### Minimum direct gaps for crystals that contain oxygen

The table below gives the minimum direct gaps of 14 crystals that contain oxygen, which I calculated with PW91 in VASP 6.6.1. I took the structures from an earlier relaxation at the PBEsol level. I did not calculate the mean atomic mass. It follows from the chemical formula.

```
crystal,structure,minimum direct gap (eV),mean atomic mass (u)
SiO2,P4_12_12,5.7,20.0
Si2N2O,Cmc2_1,5.0,20.0
CaSO4,P6_222,5.9,22.7
CaSO4,Pmn2_1,6.4,22.7
ScAlO3,R32,4.6,24.0
Li2NbSbO6,R-3,3.4,32.5
SnSiO4,P2,2.3,35.1
CaHfAl2O6,Imm2,4.2,36.9
Nb2O5,Cmmm,2.0,38.0
YNbO4,P2/c,3.7,41.0
AlAgO2,P6_3/mmc,2.7,41.7
HfTiO4,C2/m,3.0,48.4
Ti3SnPb2O9,P4/mmm,1.3,54.7
Sr2HfPbO6,P4/mmm,1.5,65.7
```

I find the largest value of minimum direct gap for CaSO4 (Pmn2_1), 6.4 eV, and the smallest for Ti3SnPb2O9, 1.3 eV. As a rule, a larger minimum direct gap goes with a lower mean atomic mass here, with some exceptions.

The tendency does not hold for YNbO4 and SnSiO4. Although YNbO4 has the larger minimum direct gap, 3.7 eV compared with 2.3 eV, its mean atomic mass of 41.0 u is higher than the 35.1 u of SnSiO4. I see the same kind of exception when comparing HfTiO4 with Nb2O5. The minimum direct gap of HfTiO4 is larger, 3.0 eV against 2.0 eV, yet the mean atomic mass of HfTiO4 is higher, 48.4 u against 38.0 u for Nb2O5. Taking only the 3 crystals that contain calcium, the mean minimum direct gap is 5.5 eV, compared with 3.2 eV for all other entries.